### Overview of defect formation energy and maximum shift of a host atom in hydrogen interstitials

The table below lists the defect formation energy and maximum shift of a host atom of 7 hydrogen interstitials, all calculated with PET-OMAD-S in UPET 0.3.1.

```json
[
  {"crystal": "ReWO6", "crystal structure": "P4/mmm", "defect": "H interstitial, cell of 33 atoms", "defect formation energy (eV)": 1.574, "max. shift of a host atom (Å)": 0.161},
  {"crystal": "TiB2", "crystal structure": "P6/mmm", "defect": "H interstitial, cell of 25 atoms", "defect formation energy (eV)": 1.098, "max. shift of a host atom (Å)": 0.029},
  {"crystal": "Zr3CN2", "crystal structure": "P-3m1", "defect": "H interstitial, cell of 25 atoms", "defect formation energy (eV)": 1.027, "max. shift of a host atom (Å)": 0.097},
  {"crystal": "CdSe", "crystal structure": "rock salt", "defect": "H interstitial, cell of 33 atoms", "defect formation energy (eV)": 0.799, "max. shift of a host atom (Å)": 0.239},
  {"crystal": "TiSi", "crystal structure": "Pnma", "defect": "H interstitial, cell of 33 atoms", "defect formation energy (eV)": 0.003, "max. shift of a host atom (Å)": 0.078},
  {"crystal": "HfZn2", "crystal structure": "cubic Laves", "defect": "H interstitial, cell of 25 atoms", "defect formation energy (eV)": -0.213, "max. shift of a host atom (Å)": 0.102},
  {"crystal": "ScC", "crystal structure": "rock salt", "defect": "H interstitial, cell of 55 atoms", "defect formation energy (eV)": -0.823, "max. shift of a host atom (Å)": 0.064}
]
```

At the upper end of the maximum shift of a host atom range is the H interstitial in CdSe, with 0.239 Å. At the lower end is the H interstitial in TiB2, with 0.029 Å. Knowing the maximum shift of a host atom of a crystal here tells you little about its defect formation energy.

We treat the defects as neutral and take the pure elements as the source and sink for added or removed atoms.